### Data set: lattice parameter a and density of crystals of space group Pmm2 that contain nitrogen

The data set covers 10 crystals of space group Pmm2 that contain nitrogen. Their lattice parameter a and density are computed values, from LDA calculations run in GPAW. Please note that the mean atomic mass is fixed by the formula alone and is not one of the calculated quantities. Users should expect the LDA volumes to be slightly smaller than measured, and the densities therefore slightly too high. Whether each of these crystals can be made is not shown by the calculations, and some of them exist only on paper.

```
crystal    mean atomic mass (u)  a (Å)  density (g/cm³)
AlB3P2N2                     19   3.00             2.39
GaB3P2N2                     24   3.02             3.00
Al3InP3N                     38   3.75             3.51
InB3P2N2                     30   3.08             3.55
AlB3As2N2                    30   3.13             3.80
ZrTiN2Cl2                    40   3.35             3.85
GaBN2                        27   2.78             4.14
In6As4PN                     86   4.09             5.88
YScAlInN4                    41   3.20             6.00
YScIn2N4                     52   3.29             7.10
```

On the whole, mean atomic mass and lattice parameter a rise together: where the mean atomic mass is higher, the lattice parameter a tends to be larger as well. One counter-example is YScAlInN4, whose mean atomic mass of 41 u is higher than the 38 u of Al3InP3N. Even so, its lattice parameter a is smaller, at 3.20 Å compared with 3.75 Å. Of the crystals listed, GaBN2 has the smallest lattice parameter a (2.78 Å) and In6As4PN the largest (4.09 Å).